Below are 8 films with (11-20) faces with their electron affinity and minimum direct gap, all computed at the PBEsol level using VASP 6.6.1. Before these calculations, the crystal structures were relaxed with PBE.

```
crystal          crystal structure             film  electron affinity (eV)  minimum direct gap (eV)
YScO3(11-20)                  P3m1            7.1 Å                     1.6                     3.23
LiAlO2(11-20)                 R-3m            4.2 Å                     2.8                     2.48
BaAg2S2(11-20)               P-3m1            8.8 Å                     3.1                     1.01
Ge(11-20)                 P6_3/mmc  8.1 Å, H-capped                     3.4                     1.48
ZnCdTeSe(11-20)                R3m            8.8 Å                     4.1                     1.41
BN(11-20)                 wurtzite            3.8 Å                     4.1                     2.65
In2BAs3(11-20)                P3m1            8.1 Å                     4.2                     0.81
CuAgBr2(11-20)                 R3m            8.4 Å                     4.3                     0.96
```

The largest electron affinity in the table belongs to CuAgBr2(11-20) (4.3 eV), the smallest to YScO3(11-20) (1.6 eV). Broadly, a larger minimum direct gap goes with a smaller electron affinity in this set. Despite a minimum direct gap of 2.65 eV, larger than the 1.01 eV of BaAg2S2(11-20), BN(11-20) has an electron affinity of 4.1 eV, which is larger than the 3.1 eV of BaAg2S2(11-20).